Values of band gap on the k-point mesh and lattice parameter c in crystals of space group P4_2nm that contain fluorine

Calculated band gap on the k-point mesh and lattice parameter c (method PBE+U, code VASP 6.6.1) are tabulated for 15 crystals of space group P4_2nm that contain fluorine. A gap below 0.1 eV counts as zero.

```
crystal,gap on the k-point mesh (eV),c (Å)
LiNi2F6,1.79,9.10
LiMnCrF6,3.04,9.45
LiFeRhF6,1.83,9.52
LiMnRhF6,1.74,9.57
NaVNiF6,2.59,9.58
NaNiRhF6,1.72,9.62
MnCoNiF6,3.34,9.62
FeNiAgF6,1.55,9.63
NaZnCoF6,1.91,9.63
MnNiCuF6,0.00,9.69
CrCuAgF6,0.00,9.86
Fe2AgF6,1.67,9.87
CoAgRhF6,1.13,9.92
NaMnAgF6,0.94,10.16
MnCoHgF6,1.28,10.24
```

Of all entries, the lattice parameter c is largest for MnCoHgF6, at 10.24 Å, and smallest for LiNi2F6, at 9.10 Å. Where the band gap on the k-point mesh is larger, the lattice parameter c is usually smaller. MnCoNiF6 and LiNi2F6 do not follow this: MnCoNiF6 has the larger band gap on the k-point mesh (3.34 eV against 1.79 eV), but its lattice parameter c is larger (9.62 Å against 9.10 Å). MnCoHgF6 versus MnNiCuF6 is a further counterexample: the band gap on the k-point mesh is larger for MnCoHgF6 (1.28 eV against 0.00 eV), whereas the lattice parameter c is larger for MnCoHgF6 (10.24 Å against 9.69 Å). Splitting the table into the 4 crystals that contain lithium and the rest gives mean lattice parameters c of 9.41 Å and 9.80 Å.